### Defect formation energy and maximum shift of a host atom of point defects in crystals that contain phosphorus from calculation

The table below lists the defect formation energy and maximum shift of a host atom of 14 point defects in crystals that contain phosphorus, calculated at the PBE level with VASP.

| crystal | crystal structure | defect | defect formation energy (eV) | max. shift of a host atom (Å) |
|---|---|---|---|---|
| GaIn3P4 | P-4m2 | Cu interstitial, +1.6% biaxial strain in the (001) plane, cell of 33 atoms | 1.41 | 0.08 |
| Ga2In3As2P3 | R3m | In vacancy (next to 4 P), cell of 29 atoms | 3.78 | 0.27 |
| ZnPt5P | P4/mmm | Zn-on-P antisite, cell of 28 atoms | 1.85 | 0.07 |
| Mg4P2Se | P4/mmm | P vacancy, cell of 27 atoms | 0.14 | 0.23 |
| B2PN | Cm | N vacancy (site 1 of 3), cell of 23 atoms | 4.74 | 0.59 |
| LaNi2P2 | I4/mmm | Ni vacancy, cell of 24 atoms | 0.82 | 0.07 |
| Ca3Ag3AsP2 | P-6 | P vacancy (next to 6 Ag and 3 Ca), cell of 26 atoms | 1.99 | 0.09 |
| Al6P5N | P31m | N-on-P antisite (site 1 of 2), cell of 36 atoms | -0.44 | 0.34 |
| Rb6AsP | P-6m2 | Rb vacancy (next to 3 As, 1 P and 7 Rb), cell of 23 atoms | 0.51 | 0.76 |
| AlGaInP3 | Cm | Ga vacancy, cell of 35 atoms | 4.47 | 0.20 |
| GaIn5P6 | P3m1 | Ga interstitial, cell of 37 atoms | 2.19 | 0.10 |
| Al2Ga4P3N3 | P3m1 | P-on-N antisite (site 1 of 3), cell of 36 atoms | 0.16 | 0.35 |
| AlInAsP | Pm | In-on-As antisite (site 2 of 3), cell of 24 atoms | 2.68 | 0.23 |
| GaIn3As3P | R3m | As-on-P antisite, cell of 32 atoms | -0.15 | 0.06 |

Of all entries, the Rb vacancy in Rb6AsP shows the largest maximum shift of a host atom, 0.76 Å, and the As-on-P antisite in GaIn3As3P the smallest, 0.06 Å. The data do not reveal a clear dependence of the maximum shift of a host atom on the defect formation energy. For the 3 crystals that contain nitrogen, the mean maximum shift of a host atom amounts to 0.43 Å, whereas the other crystals have a mean of 0.20 Å.